Table 1 lists the mean nearest-neighbour distance, bulk modulus and band gap of 6 crystals of space group P4/nmm. I calculated all values with rev-vdW-DF2 in VASP.

| crystal | mean nearest-neighbour distance (Å) | bulk modulus (GPa) | band gap (eV) |
|---|---|---|---|
| NiO | 1.9020 | 101 | 0.0 |
| MgAlSi | 2.6401 | 61 | 0.0 |
| NaAlSi | 2.7464 | 43 | 0.0 |
| SnO | 2.2456 | 39 | 0.2 |
| SnPbO2 | 2.2786 | 33 | 0.7 |
| CsLiSe | 2.9796 | 22 | 2.3 |

The band gap and the bulk modulus broadly run against each other in this table. A larger band gap usually comes with a lower bulk modulus.